**Calculated elastic constant C44, elastic constant C13, transverse speed of sound and basal-plane product of resistivity and mean free path for crystals that contain iron**

The table lists the elastic constant C44, elastic constant C13, transverse speed of sound and basal-plane product of resistivity and mean free path of 10 crystals that contain iron, calculated with PBEsol in VASP.

```json
[
  {"crystal": "FeNiPt2", "structure": "P4/mmm", "C44 (GPa)": 130, "C13 (GPa)": 191, "transverse speed of sound (km/s)": 2.60, "basal-plane product of resistivity and mean free path (×10⁻¹⁶ Ω m²)": 7.709},
  {"crystal": "FePt", "structure": "P4/mmm", "C44 (GPa)": 129, "C13 (GPa)": 173, "transverse speed of sound (km/s)": 2.66, "basal-plane product of resistivity and mean free path (×10⁻¹⁶ Ω m²)": 6.778},
  {"crystal": "FeCo", "structure": "WC type", "C44 (GPa)": 119, "C13 (GPa)": 171, "transverse speed of sound (km/s)": 4.02, "basal-plane product of resistivity and mean free path (×10⁻¹⁶ Ω m²)": 4.125},
  {"crystal": "FeCoNi", "structure": "I4mm", "C44 (GPa)": 121, "C13 (GPa)": 164, "transverse speed of sound (km/s)": 2.98, "basal-plane product of resistivity and mean free path (×10⁻¹⁶ Ω m²)": 5.701},
  {"crystal": "FePd3", "structure": "P4/mmm", "C44 (GPa)": 103, "C13 (GPa)": 163, "transverse speed of sound (km/s)": 2.63, "basal-plane product of resistivity and mean free path (×10⁻¹⁶ Ω m²)": 5.788},
  {"crystal": "FePd", "structure": "P4/mmm", "C44 (GPa)": 114, "C13 (GPa)": 150, "transverse speed of sound (km/s)": 2.96, "basal-plane product of resistivity and mean free path (×10⁻¹⁶ Ω m²)": 7.498},
  {"crystal": "SrFe2P2", "structure": "I4/mmm", "C44 (GPa)": 62, "C13 (GPa)": 66, "transverse speed of sound (km/s)": 3.43, "basal-plane product of resistivity and mean free path (×10⁻¹⁶ Ω m²)": 17.571},
  {"crystal": "BaFe2As2", "structure": "I4/mmm", "C44 (GPa)": 52, "C13 (GPa)": 66, "transverse speed of sound (km/s)": 2.59, "basal-plane product of resistivity and mean free path (×10⁻¹⁶ Ω m²)": 19.952},
  {"crystal": "SrFe2As2", "structure": "I4/mmm", "C44 (GPa)": 54, "C13 (GPa)": 65, "transverse speed of sound (km/s)": 2.71, "basal-plane product of resistivity and mean free path (×10⁻¹⁶ Ω m²)": 21.292},
  {"crystal": "CaFe2As2", "structure": "I4/mmm", "C44 (GPa)": 64, "C13 (GPa)": 62, "transverse speed of sound (km/s)": 3.25, "basal-plane product of resistivity and mean free path (×10⁻¹⁶ Ω m²)": 22.500}
]
```

Of all entries, FeNiPt2 has the highest elastic constant C13 (191 GPa) and CaFe2As2 the lowest elastic constant C13 (62 GPa). The elastic constant C13 and the elastic constant C44 tend to rise together: a higher elastic constant C13 usually comes with a higher elastic constant C44. BaFe2As2 and CaFe2As2 run counter to this tendency. The elastic constant C13 of BaFe2As2 (66 GPa) exceeds that of CaFe2As2 (62 GPa), whereas the elastic constant C44 of BaFe2As2 (52 GPa) is lower than that of CaFe2As2 (64 GPa). Down the group, the elastic constant C13 rises without a break: CaFe2As2 62 GPa, SrFe2As2 65 GPa, BaFe2As2 66 GPa. Averaged over the 3 crystals that contain arsenic, the elastic constant C13 is 64 GPa. For the rest it is 154 GPa.